# Comparing minimum direct gaps across crystals that contain phosphorus

This table lists the minimum direct gaps of 11 crystals that contain phosphorus. The values were calculated with PBEsol in ABINIT 10.8.3. The mean atomic mass follows from the formula alone. No calculation was needed for it.

```json
[
  {"crystal": "In4AsP3 (Amm2)", "minimum direct gap (eV)": 0.254, "mean atomic mass (u)": 78},
  {"crystal": "GaIn2AsP2 (Imm2)", "minimum direct gap (eV)": 0.490, "mean atomic mass (u)": 73},
  {"crystal": "GaB4P5 (Cm)", "minimum direct gap (eV)": 0.507, "mean atomic mass (u)": 27},
  {"crystal": "Ga3As2P (Imm2)", "minimum direct gap (eV)": 0.834, "mean atomic mass (u)": 65},
  {"crystal": "Ga2AsP (Cmm2)", "minimum direct gap (eV)": 1.061, "mean atomic mass (u)": 61},
  {"crystal": "GaP (R-3m)", "minimum direct gap (eV)": 1.132, "mean atomic mass (u)": 50},
  {"crystal": "Ga3AsP2 (Imm2)", "minimum direct gap (eV)": 1.271, "mean atomic mass (u)": 58},
  {"crystal": "Al2Ga3InP6 (R3)", "minimum direct gap (eV)": 1.283, "mean atomic mass (u)": 47},
  {"crystal": "Al6AsP5 (P-4m2)", "minimum direct gap (eV)": 1.370, "mean atomic mass (u)": 33},
  {"crystal": "P2Te2O9 (Cc)", "minimum direct gap (eV)": 3.629, "mean atomic mass (u)": 35},
  {"crystal": "AlPO4 (P2_1)", "minimum direct gap (eV)": 5.620, "mean atomic mass (u)": 20}
]
```

Crystals with a higher mean atomic mass tend to have a smaller minimum direct gap. This is a general trend and not a strict rule. Comparing Ga3AsP2 and GaB4P5 shows an exception. The mean atomic mass is higher for Ga3AsP2 (58 u) than for GaB4P5 (27 u). The minimum direct gap, however, is larger for Ga3AsP2 (1.271 eV) than for GaB4P5 (0.507 eV). Of the crystals in the table, 7 contain gallium. Their mean minimum direct gap is 0.940 eV. The mean minimum direct gap of all others is 2.718 eV.